This table covers 18 crystals of space group P4/nmm. For each, the density, elastic constant C12 and shear modulus were computed with r2SCAN. The unnamed code was used.

```
crystal  density (g/cm³)  C12 (GPa)  shear modulus (GPa)
YTiSn              5.866       75.5                 43.0
ThSbTe             8.802       63.2                 35.9
YTiGa              5.274       72.8                 43.5
ZrTiAg             7.152      107.5                 42.6
WSiGe             11.061      115.8                179.3
LaAuSb2            9.083       51.9                 26.0
HfTaC2            13.562      180.0                223.0
ZrVN               6.780      159.0                146.4
LaGaRu             7.468       64.8                 27.0
TaPO5              5.824       61.4                 75.7
BaGa2              5.449       14.2                 19.6
ZrNiP2             6.078       92.3                 83.8
HfTiC2             9.115      127.1                189.4
ZrCoP2             6.171      101.5                 90.1
ThSb2              8.833       67.3                 34.6
ThNCl              7.977       61.5                 44.8
NaZnGe             4.431       19.4                 20.6
TaRuGe            12.342      124.0                 70.8
```

Crystals with a higher shear modulus mostly have a higher elastic constant C12 as well. This is a tendency, not a strict rule. One exception is TaPO5 compared with ZrTiAg: TaPO5 has the higher shear modulus of the two (75.7 GPa against 42.6 GPa), yet its elastic constant C12 is lower (61.4 GPa against 107.5 GPa). A mean elastic constant C12 of 50.6 GPa is obtained for the 3 crystals that contain gallium. The remaining crystals give 93.8 GPa. The elastic constant C12 ranges from 14.2 GPa for BaGa2 to 180.0 GPa for HfTaC2.